Effective electron mass and band gap in a set of crystals that contain oxygen

We calculated the effective electron mass and band gap of 8 crystals that contain oxygen with HSE06, using the unnamed code, and the results are collected in the table. For the structures themselves we relied on a previous relaxation with r2SCAN. The mean atomic mass is not a calculated result. It follows directly from the formula.

```
crystal      structure  electron mass (mₑ)  mean atomic mass (u)  band gap (eV)
YNbO4             C2/m               1.150                    41          4.867
LuCuO2            R-3m               0.656                    68          3.910
BaBiAsO6          P312               0.497                    57          3.192
VSnO4          P-42_1m               3.673                    39          2.840
AlIn2Cu3O6        C2/m               0.506                    45          2.120
TiV7O16             P1               1.133                    28          1.850
Sr2Ca2BiSbO       I4mm               0.215                    86          1.415
Ba2Sr2P2O       I4/mmm               0.282                    75          1.280
```

The mean atomic mass and the effective electron mass tend to run against each other. Where the mean atomic mass is higher, the effective electron mass is mostly smaller. YNbO4 does not fit this tendency: its mean atomic mass is higher than that of TiV7O16 (41 u against 28 u), yet its effective electron mass is larger (1.150 mₑ against 1.133 mₑ). The largest effective electron mass in the table belongs to VSnO4, at 3.673 mₑ, and the smallest to Sr2Ca2BiSbO, at 0.215 mₑ.